Table of Fermi velocities for 19 crystals of three elements. The calculations were done in GPAW with LDA. The crystal structures were relaxed beforehand with PBE. The mean atomic mass is not a calculated result. It follows directly from the formula.

```
crystal                mean Fermi velocity (×10⁵ m/s)  mean atomic mass (u)
Zn2GaNi (P4/mmm)                                 7.93                    65
Zn2PdPt (P4/mmm)                                 7.76                   108
NiAgSn2 (P-3m1)                                  7.41                   101
TiZnGa2 (P4/mmm)                                 6.33                    63
Ni2AgSn (Heusler)                                6.14                    86
MnPtAs (half-Heusler)                            6.10                   108
Ni2CuSn (F-43m)                                  6.00                    75
ZrTaSi2 (Pmm2)                                   5.51                    82
TaVC2 (P4/mmm)                                   5.11                    64
TaVC2 (R-3m)                                     4.80                    64
TaSiC2 (P-4m2)                                   4.08                    58
VMoN2 (P-6m2)                                    3.62                    44
Ti2ZnPt (P4mm)                                   3.16                    89
VMoAs2 (P-3m1)                                   3.14                    74
NbAlN2 (P3m1)                                    3.05                    37
NbCrC2 (R-3m)                                    2.70                    42
NbVN2 (P3m1)                                     2.64                    43
FeCo2Si (Heusler)                                2.29                    50
TiMoC (P3m1)                                     2.02                    52
```

Of all crystals in the table, Zn2GaNi has the highest Fermi velocity (7.93 ×10⁵ m/s) and TiMoC the lowest Fermi velocity (2.02 ×10⁵ m/s). There is a general tendency for a higher mean atomic mass to come with a higher Fermi velocity. Compare Ti2ZnPt with TiZnGa2: mean atomic mass is 89 u and 63 u, Fermi velocity is 3.16 ×10⁵ m/s and 6.33 ×10⁵ m/s. So Ti2ZnPt has the higher mean atomic mass but the lower Fermi velocity. Zn2GaNi and TaVC2 (R-3m) have nearly the same mean atomic mass (65 u and 64 u) but clearly different Fermi velocities: 7.93 ×10⁵ m/s and 4.80 ×10⁵ m/s.